A table of crystals that contain antimony with their volume per atom and density

We list below the volume per atom and density of 11 crystals that contain antimony. None of these numbers is measured: all come from SevenNet-l3i5 calculations run in SevenNet.

| crystal | volume per atom (Å³) | density (g/cm³) |
|---|---|---|
| Al2InSbAs2 (I-4m2) | 27.95 | 4.4 |
| GaInSbAs (P2) | 29.72 | 5.3 |
| YGeSbS4 (I-4m2) | 23.39 | 4.2 |
| Ag4Sb4Se7S (R3m) | 23.91 | 6.5 |
| LaMoSb3 (Pbcm) | 26.13 | 7.6 |
| NaFe4Sb12 (Im-3) | 22.95 | 7.3 |
| In3SbAs2 (I-4m2) | 31.88 | 5.3 |
| RuSb2 (Pnnm) | 21.87 | 8.7 |
| TaSbSe5 (Cmcm) | 44.16 | 3.7 |
| AlGa4InSb6 (P3m1) | 31.07 | 5.1 |
| KSbF6 (P4_2/mcm) | 17.70 | 3.2 |

The volume per atom is largest for TaSbSe5, at 44.16 Å³, and smallest for KSbF6, at 17.70 Å³. If we sort the crystals by volume per atom, their density follows no clear pattern. A crystal's density is simply its mean atomic mass over its volume per atom. In units of u and Å³, a factor of 1.6605 turns this ratio into g/cm³.